Crystals of space group Fm-3m: volume per atom, formation energy, maximum zone-centre phonon frequency without LO shift and minimum optical phonon frequency

For 9 crystals of space group Fm-3m, I give the volume per atom, formation energy, maximum zone-centre phonon frequency without LO shift and minimum optical phonon frequency below. These are calculated values, obtained with PET-MAD-S 1.6 as implemented in UPET.

| crystal | volume per atom (Å³) | formation energy (eV/atom) | max. phonon at Γ, no LO shift (cm⁻¹) | min. optical phonon at Γ (cm⁻¹) |
|---|---|---|---|---|
| KNa2InF6 | 18.2 | −2.744 | 549.6 | −133.94 |
| Li3WF6 | 12.1 | −2.401 | 621.3 | −240.18 |
| Cs2ScCuI6 | 38.9 | −1.443 | 186.2 | −58.72 |
| Cs2GaCuI6 | 37.2 | −1.069 | 128.3 | −26.12 |
| K3Bi | 39.5 | −0.517 | 113.3 | 55.49 |
| Li3Pt | 13.7 | −0.429 | 438.0 | 200.83 |
| Pt7Sn | 15.8 | −0.196 | 189.6 | 44.68 |
| Ca3Al | 31.1 | −0.067 | 199.6 | 122.55 |
| Cu3Bi | 15.9 | 0.319 | 125.2 | 63.71 |

The volume per atom is largest for K3Bi and smallest for Li3WF6, at 39.5 Å³ and 12.1 Å³ respectively. On the whole, a larger volume per atom mostly comes with a lower maximum zone-centre phonon frequency without LO shift here. KNa2InF6 and Pt7Sn do not fit the tendency. With 18.2 Å³ against 15.8 Å³, KNa2InF6 has the larger volume per atom, while its maximum zone-centre phonon frequency without LO shift of 549.6 cm⁻¹ is higher than the 189.6 cm⁻¹ of Pt7Sn. In the phonon table, a negative frequency marks an imaginary mode. Where one appears, the structure is not stable in this form.